This entry holds the effective electron mass and band gap of 11 crystals of four elements, as calculated with PBE+rVV10L in VASP 6.6.1. Before these calculations, all structures were relaxed with PBEsol. The mean atomic mass column comes from the formulas, not from the calculations.

| crystal | mean atomic mass (u) | electron mass (mₑ) | band gap (eV) |
|---|---|---|---|
| Lu2ScAlO6 (I4/m) | 51.79 | 0.9 | 3.62 |
| Li2ZrTeO6 (R3) | 32.87 | 0.8 | 2.93 |
| NaAgI2O6 (Pc) | 48.07 | 0.8 | 2.12 |
| NaCuI2O6 (Pc) | 43.63 | 0.7 | 1.15 |
| KNaMgF4 (I4mm) | 23.20 | 0.6 | 6.07 |
| ScGa2InO6 (P-3m1) | 39.52 | 0.3 | 2.17 |
| LuNbPb2O6 (Fm-3m) | 77.83 | 0.3 | 2.38 |
| MgInS2I (P2/m) | 66.03 | 0.2 | 1.01 |
| BeCd5Se3S3 (P3m1) | 75.35 | 0.1 | 0.65 |
| Mg3ZnCd4Te8 (I-4m2) | 100.55 | 0.1 | 1.25 |
| ZnCd5Se3S3 (P3m1) | 80.04 | 0.1 | 0.62 |

Broadly, a larger band gap comes with a larger effective electron mass in this table, although the pattern is not strict. KNaMgF4 and NaAgI2O6 go against this tendency. KNaMgF4 has the larger band gap (6.07 eV against 2.12 eV), yet its effective electron mass is smaller (0.6 mₑ against 0.8 mₑ).

ScGa2InO6 and NaCuI2O6 form another exception: ScGa2InO6 has the larger band gap (2.17 eV against 1.15 eV), yet its effective electron mass, 0.3 mₑ, is smaller than the 0.7 mₑ of NaCuI2O6. For the 3 entries that contain cadmium, the mean effective electron mass is 0.1 mₑ. The remaining entries give 0.6 mₑ.

It should be kept in mind that calculations like these do not show which of the crystals can be made. Some have so far been described only on paper.